Crystals that contain lanthanum compared by elastic constant C44 and entropy at 298 K

The table below holds calculated values of elastic constant C44 and entropy at 298 K for 10 crystals that contain lanthanum. All of them come from PET-OMAD-S runs in UPET.

| crystal | C44 (GPa) | entropy at 298 K (J/(K·mol of atoms)) |
|---|---|---|
| LaAl2 (cubic Laves) | 24.67 | 35.0 |
| LaBi3 (Cu3Au type) | 16.72 | 58.7 |
| LaOs2Si2 (I4/mmm) | 85.37 | 30.9 |
| LaRh3B (Pm-3m) | 46.78 | 33.2 |
| LaIr2 (cubic Laves) | 67.49 | 45.3 |
| La3InN (Pm-3m) | 24.57 | 47.6 |
| LaIr2Si2 (I4/mmm) | 110.75 | 30.1 |
| La2S3 (P-3m1) | 24.87 | 38.2 |
| LaNi2 (cubic Laves) | 35.05 | 39.5 |
| LaRu3B2 (P6/mmm) | 82.77 | 28.2 |

- A higher elastic constant C44 tends to go with a lower entropy at 298 K.
- LaIr2 and LaAl2 go against this tendency: LaIr2 has the higher elastic constant C44 (67.49 GPa against 24.67 GPa), yet its entropy at 298 K is higher (45.3 J/(K·mol of atoms) against 35.0 J/(K·mol of atoms)).
- LaRu3B2 shows the lowest entropy at 298 K, 28.2 J/(K·mol of atoms), and LaBi3 the highest, 58.7 J/(K·mol of atoms).
- Compare LaAl2 and La3InN: similar elastic constants C44 (24.67 GPa, 24.57 GPa), clearly different entropies at 298 K (35.0 J/(K·mol of atoms), 47.6 J/(K·mol of atoms)).